Below, 8 point defects in crystals that contain vanadium are listed together with their distance to the site's neighbours and change in volume per atom. All values were computed in UPET 0.3.1 with PET-OMat-S.

```
crystal,crystal structure,defect,mean distance to neighbours (Å),change in volume (%)
V3Sb3N8,R3,"C-doped, cell of 28 atoms",1.973,0.16
V3Al2WC2,P3m1,"Nb-doped, cell of 32 atoms",2.147,1.48
V3Si,Pm-3n,4.17% Cr,2.717,-0.51
VAlO4,I-4m2,"Pb-doped, cell of 30 atoms",2.217,9.28
V3Ge,Pm-3n,12.5% As,2.653,-0.19
TaVP2,C2,11.1% Fe,2.445,-0.34
VGe3,Pm-3n,16.7% Si,2.922,-2.79
V3Pt,Pm-3n,"Cu-doped, cell of 32 atoms",2.652,-0.75
```

- The largest distance to the site's neighbours in the table belongs to VGe3 with 16.7% Si (2.922 Å), the smallest distance to the site's neighbours to C-doped V3Sb3N8 (1.973 Å).
- Distance to the site's neighbours and change in volume per atom are negatively correlated in this set: crystals whose distance to the site's neighbours is larger mostly have a smaller change in volume per atom.
- The trend does not hold for Pb-doped VAlO4 and C-doped V3Sb3N8. Although the distance to the site's neighbours of Pb-doped VAlO4, 2.217 Å, is larger than that of C-doped V3Sb3N8, 1.973 Å, the change in volume per atom of Pb-doped VAlO4 (9.28 %) is larger than that of C-doped V3Sb3N8 (0.16 %).